Each row is one of 7 crystals of space group Cmmm that contain germanium, and the columns give the band gap, Poisson's ratio, Debye temperature and bulk modulus. The numbers are calculated, using PBE as implemented in VASP.

```
crystal    band gap (eV)  Poisson's ratio  elastic Debye temperature (K)  bulk modulus (GPa)
Pt4SiGe             0.00           0.3562                         267.29              191.99
Zr3GeO8             2.26           0.2859                         613.40              194.64
GeSn3O8             0.58           0.2816                         543.65              177.36
ZrGeO4              1.30           0.2800                         634.65              198.53
Hf2SiGeO8           1.53           0.2724                         599.32              223.47
SiGeSn2O8           1.10           0.2717                         642.31              204.48
Si3GeO8             3.55           0.2145                         998.74              252.59
```

The bulk modulus and the band gap mostly go up together here. Where the bulk modulus is higher, the band gap is usually larger too. SiGeSn2O8 and Zr3GeO8 go against the trend. SiGeSn2O8 has the higher bulk modulus of the two (204.48 GPa versus 194.64 GPa), but its band gap of 1.10 eV is smaller than the 2.26 eV we get for Zr3GeO8. Pt4SiGe (191.99 GPa) and Zr3GeO8 (194.64 GPa) are close in bulk modulus. In band gap they are clearly apart, at 0.00 eV and 2.26 eV.